## Crystals that contain germanium and their minimum direct gaps

We calculated the minimum direct gaps of 14 crystals that contain germanium with G0W0@PBE, using ABINIT 10.8.3, and the results are listed below. All structures used here were first relaxed with PBEsol. The mean atomic mass in the table is not a calculated result. It follows directly from the formula.

| crystal | minimum direct gap (eV) | mean atomic mass (u) |
|---|---|---|
| ZrPtGe (half-Heusler) | 2.358 | 119.64 |
| SiGe2 (P3m1) | 1.172 | 57.78 |
| Si2GeC3 (P3m1) | 3.887 | 27.47 |
| HfGeO4 (Cmmm) | 3.274 | 52.52 |
| Si3Ge (P3m1) | 1.230 | 39.22 |
| SiGeO4 (F-43m) | 7.376 | 27.45 |
| GeC (zinc blende) | 4.186 | 42.32 |
| TlGeI2Br (Cm) | 1.278 | 122.14 |
| SiGe (wurtzite) | 0.921 | 50.36 |
| TiGeO4 (P-4m2) | 3.163 | 30.75 |
| TiGeO4 (Cmmm) | 2.780 | 30.75 |
| GeO2 (P4_2/mnm) | 3.311 | 34.88 |
| GeO2 (rutile) | 3.281 | 34.88 |
| SiGeO4 (Cmmm) | 5.171 | 27.45 |

The largest minimum direct gap in the table belongs to SiGeO4 (F-43m) (7.376 eV). The smallest minimum direct gap belongs to SiGe (0.921 eV). On the whole, a larger minimum direct gap goes with a lower mean atomic mass in this table. Expect some exceptions. Compare GeC with TiGeO4 (P-4m2): GeC has a larger minimum direct gap (4.186 eV versus 3.163 eV), and still its mean atomic mass of 42.32 u is higher than the 30.75 u of TiGeO4 (P-4m2). Likewise, ZrPtGe and SiGe do not follow the pattern. Although the minimum direct gap of ZrPtGe (2.358 eV) is larger than that of SiGe (0.921 eV), the mean atomic mass of ZrPtGe (119.64 u) is higher than that of SiGe (50.36 u). The mean minimum direct gap is 4.051 eV for the 7 crystals that contain oxygen and 2.147 eV for all others.